## Point defects in crystals that contain tungsten: maximum shift of a host atom and defect formation energy

The table below gives the calculated maximum shift of a host atom and defect formation energy of 10 point defects in crystals that contain tungsten, obtained with PET-OMAD-S in UPET 0.3.1.

```
crystal,crystal structure,defect,max. shift of a host atom (Å),defect formation energy (eV)
Al12W,Im-3,"Al interstitial, cell of 27 atoms",0.622,2.1
WMo3N4,P-3m1,"N interstitial, cell of 33 atoms",0.541,2.5
W4Si5Ge3,Cm,"Ge vacancy (site 1 of 3), cell of 35 atoms",0.236,1.5
W2Ge3,I4/mmm,"Ge-on-W antisite, cell of 25 atoms",0.136,1.5
WMo7N8,Cm,"Mo vacancy (site 4 of 5), cell of 31 atoms",0.130,1.4
WMoSi2Ge2,P4mm,"Mo vacancy, cell of 23 atoms",0.076,3.4
WB,Cmcm,"W vacancy, cell of 27 atoms",0.075,1.5
Al5W,P6_322,"Al-on-W antisite, cell of 36 atoms",0.067,0.9
Ta7W,Im-3m,"Ta-on-W antisite, cell of 32 atoms",0.067,-0.1
NbW4,I4/mmm,"W-on-Nb antisite, cell of 25 atoms",0.016,0.1
```

Of these crystals, the Al interstitial in Al12W has the largest maximum shift of a host atom, at 0.622 Å, whilst the W-on-Nb antisite in NbW4 has the smallest maximum shift of a host atom, at 0.016 Å. In most cases a crystal with a higher defect formation energy also has a larger maximum shift of a host atom. The tendency does not hold for the Mo vacancy in WMoSi2Ge2 against the Ge vacancy in W4Si5Ge3: the defect formation energy is higher for the Mo vacancy in WMoSi2Ge2 (3.4 eV against 1.5 eV), whereas its maximum shift of a host atom is smaller (0.076 Å against 0.236 Å).

Defect energies refer to neutral defects, with atoms exchanged with the pure elements.